For 18 crystals that contain gallium we calculated the band gaps with PBE+D3(BJ), using the unnamed plane-wave code. The results are collected in the table below. It should be borne in mind that the mean atomic mass is determined by the formula and not by the calculations.

| crystal | mean atomic mass (u) | band gap (eV) |
|---|---|---|
| Ga2O3 (C2/m) | 37 | 2.15 |
| GaSb (zinc blende) | 96 | 0.00 |
| GaSb3 (Fm-3m) | 109 | 0.00 |
| Ga3Se (Cu3Au type) | 72 | 0.00 |
| Ga8Se3S5 (Pm) | 60 | 1.32 |
| Ga8TeS7 (Pm) | 57 | 0.98 |
| Ga2O3 (corundum) | 37 | 2.58 |
| GaCo (CsCl type) | 64 | 0.00 |
| BaGaSnH (P3m1) | 82 | 0.26 |
| Cs2Ga2Se5 (C2/c) | 89 | 2.03 |
| Ga4Se3S (Pmn2_1) | 68 | 1.04 |
| Ga2O3 (P-3m1) | 37 | 2.21 |
| Ga3Sb (I4/mmm) | 83 | 0.00 |
| GaAs (rock salt) | 72 | 0.00 |
| GaSe (R3m) | 74 | 0.81 |
| GaSb (rock salt) | 96 | 0.00 |
| InGaZnO4 (R3m) | 45 | 1.18 |
| GaS (P6_3/mmc) | 51 | 1.56 |

In general, the band gap tends to be smaller where the mean atomic mass is higher. Cs2Ga2Se5 and GaCo depart from this pattern: with 89 u against 64 u, Cs2Ga2Se5 has the higher mean atomic mass, yet its band gap of 2.03 eV is larger than the 0.00 eV found for GaCo. The 4 crystals that contain oxygen have a mean band gap of 2.03 eV, compared with 0.57 eV for the remainder.

It is well established that PBE+D3(BJ) tends to underestimate band gaps relative to measurement.